## Computed mean nearest-neighbour distance, density and formation energy for crystals of space group C2/m

Calculated values, PET-MAD-S 1.6 in UPET 0.3.1: mean nearest-neighbour distance, density and formation energy for 11 crystals of space group C2/m, one row per crystal.

| crystal | mean nearest-neighbour distance (Å) | density (g/cm³) | formation energy (eV/atom) |
|---|---|---|---|
| YSc2InN4 | 2.2756 | 5.803 | -1.571 |
| TiNb2N3 | 2.1298 | 7.380 | -1.443 |
| ZrHf4C5 | 2.3188 | 11.376 | -1.108 |
| NbMo3N4 | 2.1697 | 8.869 | -0.681 |
| TaWC2 | 2.1733 | 15.007 | -0.256 |
| HfRu3N4 | 2.1405 | 10.851 | -0.171 |
| AlBAs2 | 2.0975 | 4.297 | -0.061 |
| W3Mo5 | 2.7315 | 13.481 | -0.002 |
| SiGe4 | 2.4155 | 4.745 | 0.002 |
| RuOs | 2.6500 | 17.542 | 0.002 |
| Sr2ZrCN4 | 2.1102 | 5.043 | 0.149 |

I get the lowest formation energy for YSc2InN4 (-1.571 eV/atom) and the highest formation energy for Sr2ZrCN4 (0.149 eV/atom). I checked whether the mean nearest-neighbour distance tracks the formation energy, and in this set it does not in any clear way.